## Computed ionisation energy, surface energy and band gap for films that contain lanthanum

We tabulate the ionisation energy, surface energy and band gap for 11 films that contain lanthanum. Every entry was calculated. The method is PBE, and the program is VASP.

| crystal | crystal structure | film | ionisation energy (eV) | surface energy (J/m²) | band gap (eV) |
|---|---|---|---|---|---|
| LaCuO2(11-20) | R-3m | 3.9 Å | 4.1 | 0.6 | 2.32 |
| LaY4N5(11-20) | R-3m | 3.5 Å | 2.6 | 1.3 | 0.82 |
| LaSO(110) | Cmce | 8.2 Å | 3.8 | 0.8 | 1.95 |
| La2MgTiO6(010) | P2_1/c | 11.3 Å | 5.7 | 1.0 | 2.92 |
| La2SO2(11-20) | P-3m1 | 6.1 Å | 4.0 | 0.9 | 2.22 |
| LaInCu2O4(010) | C2/m | 7.3 Å | 4.2 | 0.5 | 1.34 |
| LaAsO3(001) | P2_1/m | 18.2 Å | 5.0 | 0.4 | 2.66 |
| NaLaO2(110) | I4_1/amd | 10.2 Å | 3.5 | 1.1 | 1.88 |
| NaCaLaI6(11-20) | P312 | 15.9 Å | 6.4 | 0.1 | 2.52 |
| LaAl2BiO6(100) | I-42m | 8.1 Å | 6.0 | 1.1 | 2.37 |
| KLaPdO3(100) | C2/m | 13.0 Å | 2.9 | 0.5 | 0.34 |

- Crystals with a higher ionisation energy mostly have a larger band gap as well. This is a tendency, not a strict rule.
- LaInCu2O4(010) and LaSO(110) go against this tendency. LaInCu2O4(010) has the higher ionisation energy, 4.2 eV against 3.8 eV. Yet its band gap is smaller, 1.34 eV against 1.95 eV.
- Another exception follows from NaCaLaI6(11-20) and La2MgTiO6(010). For NaCaLaI6(11-20), the ionisation energy is 6.4 eV. For La2MgTiO6(010), it is 5.7 eV. So NaCaLaI6(11-20) has the higher ionisation energy. The band gap of NaCaLaI6(11-20), however, is smaller: 2.52 eV against 2.92 eV.
- La2MgTiO6(010) has the largest band gap in the table, at 2.92 eV. KLaPdO3(100) has the smallest, at 0.34 eV.